Results for sulfur-doped crystals that contain oxygen: change in volume per atom, substitution energy and gap between filled and empty levels

Below are 10 sulfur-doped crystals that contain oxygen with their change in volume per atom, substitution energy and gap between filled and empty levels, as calculated in VASP with PBEsol.

| crystal | crystal structure | defect | change in volume (%) | substitution energy (eV) | gap between filled and empty levels (eV) |
|---|---|---|---|---|---|
| Li3TaO4 | C2/c | S-doped, cell of 32 atoms | 6.018 | 3.84 | 3.0 |
| Li3PO4 | Pmn2_1 | S-doped, cell of 32 atoms | 5.419 | 3.86 | 4.8 |
| Ca3SiO5 | R3m | S-doped, cell of 27 atoms | 5.076 | 3.39 | 3.6 |
| Ca3GeO | Pm-3m | S-doped, cell of 40 atoms | 4.341 | 3.84 | 0.0 |
| SrTiO3 | cubic perovskite | S-doped, cell of 40 atoms | 3.403 | 4.72 | 1.3 |
| Sr3V2O8 | R-3m | S-doped, cell of 52 atoms | 2.680 | 3.15 | 3.0 |
| Ca6PtO8 | Fm-3m | S-doped, cell of 60 atoms | 2.460 | 4.01 | 1.8 |
| HfTi3O8 | C222 | S-doped, cell of 36 atoms | 1.890 | 4.03 | 1.3 |
| YClO | P4/nmm | S-doped, −1.5% biaxial strain in the (001) plane, cell of 24 atoms | 0.610 | 2.87 | 0.2 |
| KZn2BCl2O3 | R32 | S-doped, cell of 36 atoms | 0.246 | 3.14 | 0.0 |

There is a rough trend that the gap between filled and empty levels is larger where the change in volume per atom is larger. S-doped Ca3GeO and S-doped Ca6PtO8 go the other way. Although the change in volume per atom of S-doped Ca3GeO (4.341 %) is larger than that of S-doped Ca6PtO8 (2.460 %), the gap between filled and empty levels of S-doped Ca3GeO (0.0 eV) is smaller than that of S-doped Ca6PtO8 (1.8 eV).

For the defect energies, atoms are exchanged with the pure elements, and the defects carry no charge.